**Results for crystals of space group I-4: elastic constant C11, density, volume per atom and elastic constant C12**

Below are the elastic constant C11, density, volume per atom and elastic constant C12 of 7 crystals of space group I-4, all calculated with MACE-MPA-0 in MACE.

```
crystal      C11 (GPa)  density (g/cm³)  volume per atom (Å³)  C12 (GPa)
MgZn4S5          96.71             3.57                20.768      48.17
Zr2HfSnS8       141.75             4.85                20.983      79.96
Be2GeSnAs4       95.46             4.92                21.468      44.93
HfSi4C5         282.12             5.02                11.604     127.34
AlGa4Sb5         78.15             5.09                29.816      32.56
AlCdCuHgSe4      63.86             5.72                26.093      42.63
HfNbGe2O8       379.42             7.23                10.419     148.65
```

On the whole, the elastic constant C12 rises with the elastic constant C11 in this table. Compare AlGa4Sb5 with AlCdCuHgSe4. The elastic constant C11 of AlGa4Sb5 is higher (78.15 GPa against 63.86 GPa), and still its elastic constant C12 of 32.56 GPa is lower than that of AlCdCuHgSe4, which is 42.63 GPa. Of all the crystals here, HfNbGe2O8 has the highest elastic constant C11 (379.42 GPa) and AlCdCuHgSe4 the lowest (63.86 GPa). Taking the 3 crystals that contain hafnium, the mean elastic constant C11 is 267.76 GPa, against 83.55 GPa for the rest.